### Data for point defects in crystals that contain mercury: maximum shift of a host atom and gap between filled and empty levels

The following table contains calculated values of the maximum shift of a host atom and gap between filled and empty levels for 7 point defects in crystals that contain mercury. The calculations were carried out in VASP 6.6.1 with LDA.

| crystal | crystal structure | defect | max. shift of a host atom (Å) | gap between filled and empty levels (eV) |
|---|---|---|---|---|
| CdHgTeSe | P3m1 | Hg-on-Cd antisite, cell of 36 atoms | 0.022 | 0.000 |
| Hg2SeS | P-4m2 | Hg-on-Se antisite, cell of 32 atoms | 0.808 | 0.036 |
| MgHgSe2 | P3m1 | Mg interstitial, cell of 37 atoms | 3.216 | 0.390 |
| CdHgSeS | R3m | Se vacancy, cell of 27 atoms | 0.735 | 0.985 |
| Zn3CdHg2Te6 | P3m1 | Hg vacancy (site 1 of 2), cell of 35 atoms | 0.412 | 0.000 |
| Cd5HgTe6 | P3m1 | Te vacancy (site 1 of 6), cell of 35 atoms | 2.095 | 0.807 |
| MgZnCdHgTe4 | I-4 | Cd vacancy, cell of 31 atoms | 0.317 | 0.000 |

In this set, the maximum shift of a host atom is largest for the Mg interstitial in MgHgSe2 and smallest for the Hg-on-Cd antisite in CdHgTeSe, with values of 3.216 Å and 0.022 Å. A larger gap between filled and empty levels tends to go with a larger maximum shift of a host atom in this table. This does not hold for the Se vacancy in CdHgSeS and the Mg interstitial in MgHgSe2. The gap between filled and empty levels of the Se vacancy in CdHgSeS is larger (0.985 eV against 0.390 eV), but its maximum shift of a host atom is smaller (0.735 Å against 3.216 Å).